## Computed elastic constant C11 and Debye temperature for crystals that contain cadmium

For 12 crystals that contain cadmium, the elastic constant C11 and Debye temperature were calculated with PET-OMAD-S in UPET and are given in the table.

| crystal | C11 (GPa) | elastic Debye temperature (K) |
|---|---|---|
| ZnCd3SeS3 (R3m) | 92 | 231 |
| Zn3CdSe4 (P3m1) | 87 | 239 |
| Zn3BeCd3Se7 (R3m) | 86 | 233 |
| CdHgS2 (P-4m2) | 86 | 182 |
| CdHgS2 (P6_3mc) | 82 | 180 |
| CdPb3Se3S (R3m) | 79 | 182 |
| Cd3HgS4 (P-43m) | 72 | 198 |
| MgCd3Te4 (P-4m2) | 59 | 157 |
| CsCdIBr2 (P4/mmm) | 50 | 166 |
| TiZnCdSe4 (I-4) | 47 | 180 |
| In2Cd (antifluorite) | 45 | 94 |
| CsCdSb (P4/nmm) | 38 | 142 |

Among these crystals, the Debye temperature is highest for Zn3CdSe4 (239 K) and lowest for In2Cd (94 K). A higher elastic constant C11 mostly goes with a higher Debye temperature in this table.

An exception appears when CdHgS2 (P6_3mc) is compared with Cd3HgS4. With an elastic constant C11 of 82 GPa against 72 GPa, CdHgS2 (P6_3mc) has the higher elastic constant C11, while its Debye temperature (180 K) is lower than that of Cd3HgS4 (198 K). Another exception concerns MgCd3Te4 and TiZnCdSe4. The elastic constant C11 of MgCd3Te4 is higher (59 GPa against 47 GPa), but its Debye temperature is lower (157 K against 180 K for TiZnCdSe4). Averaged over the 4 crystals that contain zinc, the Debye temperature is 221 K. The remaining crystals average 163 K.